## Maximum zone-centre phonon frequency without LO shift, mean nearest-neighbour distance and density of crystals that contain copper

For 8 crystals that contain copper, the maximum zone-centre phonon frequency without LO shift, mean nearest-neighbour distance and density were calculated with HSE06 using the unnamed code, and the results are collected in the table below. The mean atomic mass is not a calculated result but follows directly from the chemical formula.

```
crystal,"max. phonon at Γ, no LO shift (cm⁻¹)",mean nearest-neighbour distance (Å),density (g/cm³),mean atomic mass (u)
Cu3Pd (I4/mmm),229.73,2.61,9.63,74.26
Al2CuPt3 (P4/mmm),319.73,2.61,13.89,117.12
CuPdO2 (R-3m),606.20,1.95,7.54,50.49
Al3NiCu2 (P4/mmm),365.55,2.52,5.83,44.46
VCu (CsCl type),214.12,2.55,7.49,57.24
ZrCdCu2Te4 (Aem2),232.76,2.63,5.65,105.14
AlGaCu2Te4 (I-4),309.00,2.61,5.51,91.77
Cu2SiS3 (Cmc2_1),572.78,2.17,3.90,41.89
```

The mean nearest-neighbour distance ranges from 1.95 Å for CuPdO2 up to 2.63 Å for ZrCdCu2Te4. There is a general tendency for the mean atomic mass to be higher where the mean nearest-neighbour distance is larger, although the pattern is not strict. An exception is Al3NiCu2 compared with CuPdO2: although the mean nearest-neighbour distance of Al3NiCu2 is larger (2.52 Å against 1.95 Å), its mean atomic mass is lower (44.46 u against 50.49 u).